Calculations with PBE+D3(BJ) in Quantum ESPRESSO 7.5 were made for 6 crystals that contain boron, and the Poisson's ratio and formation energy obtained from them are listed below.

| crystal | structure | Poisson's ratio | formation energy (eV/atom) |
|---|---|---|---|
| InBAsN | P-6m2 | 0.328 | 0.50 |
| GaBP2 | R3m | 0.201 | -0.16 |
| B2PN | Cm | 0.258 | -0.40 |
| AlB2PN2 | Cm | 0.242 | -0.51 |
| AlBPN | R3m | 0.216 | -0.81 |
| MgB2F8 | P-3m1 | 0.198 | -3.04 |

The values of the Poisson's ratio spanned the range between MgB2F8, with 0.198, and InBAsN, with 0.328. The Poisson's ratio and the formation energy went largely together: a higher Poisson's ratio usually came with a higher formation energy. An exception was found in AlB2PN2 and GaBP2. Although the Poisson's ratio was higher for AlB2PN2 (0.242) than for GaBP2 (0.201), the formation energy of AlB2PN2 was lower: -0.51 eV/atom against -0.16 eV/atom. With a Poisson's ratio of 0.201 for GaBP2 and 0.198 for MgB2F8, the two were almost equal in this respect, yet their formation energy differed clearly, at -0.16 eV/atom against -3.04 eV/atom.